For 11 single layers, the following table gives the band gap, mean nearest-neighbour distance and effective electron mass as calculated with AM05 in SIESTA.

```
crystal,band gap (eV),mean nearest-neighbour distance (Å),electron mass (mₑ)
ZnCd3F8,4.02,2.166,0.60
AgBiP2Se6,1.36,2.358,0.20
AgBiAs2Se6,0.55,2.477,0.12
NbSI2,0.49,2.511,0.32
ZnCd3Cl8,4.30,2.565,0.50
HfSn2S6,0.84,2.570,0.33
ZnCd3Br8,3.63,2.714,0.39
CuSbBr4,0.53,2.727,0.37
LiSbBr4,2.03,2.791,0.42
AgSbBr4,1.32,2.824,0.46
NaSbBr4,1.98,2.844,0.52
```

The table shows a general tendency for the band gap to increase along with the effective electron mass, although not in every case. The tendency does not hold for CuSbBr4 and AgBiP2Se6. With 0.37 mₑ against 0.20 mₑ, CuSbBr4 has the larger effective electron mass, yet its band gap is smaller: 0.53 eV against 1.36 eV.

Another exception appears with NbSI2 and AgBiAs2Se6. The effective electron mass of NbSI2 is larger, 0.32 mₑ compared with 0.12 mₑ for AgBiAs2Se6, but its band gap (0.49 eV) is smaller than that of AgBiAs2Se6 (0.55 eV). The effective electron mass ranges from 0.12 mₑ for AgBiAs2Se6 to 0.60 mₑ for ZnCd3F8.